# Films that contain chromium compared by work function and net spin moment per atom

The work function and net spin moment per atom listed here for 8 films that contain chromium are calculated values (r2SCAN, the unnamed code). Structures were relaxed beforehand with PBEsol.

```
crystal,crystal structure,film,work function (eV),net moment per atom (μB)
ZrTi3CrN5(110),I4mm,8.6 Å,2.72,0.283
Nb4CrN5(110),I4/mmm,8.6 Å,3.02,0.290
Li10V3Cr2Al5O20(100),–,"10 Å, Cr at the surface",3.58,0.300
Ti3Cr2N5(100),C2/m,17.0 Å,3.74,0.346
CrCoSi2(001),P2_1,9.0 Å,3.93,0.492
Mn2CrFePd2Si2(110),–,"8 Å, Cr at the surface",4.45,1.686
CrTe(11-20),NiAs type,8.1 Å,4.34,2.000
MnCrNiPd(110),–,"8 Å, Cr at the surface",4.37,2.234
```

Crystals with a larger net spin moment per atom tend to have a larger work function. An exception: CrTe(11-20) has a larger net spin moment per atom than Mn2CrFePd2Si2(110) (2.000 μB against 1.686 μB), yet its work function is smaller (4.34 eV against 4.45 eV). The work function ranges from 2.72 eV for ZrTi3CrN5(110) to 4.45 eV for Mn2CrFePd2Si2(110). The 3 crystals that contain nitrogen have a mean work function of 3.16 eV, the others one of 4.13 eV.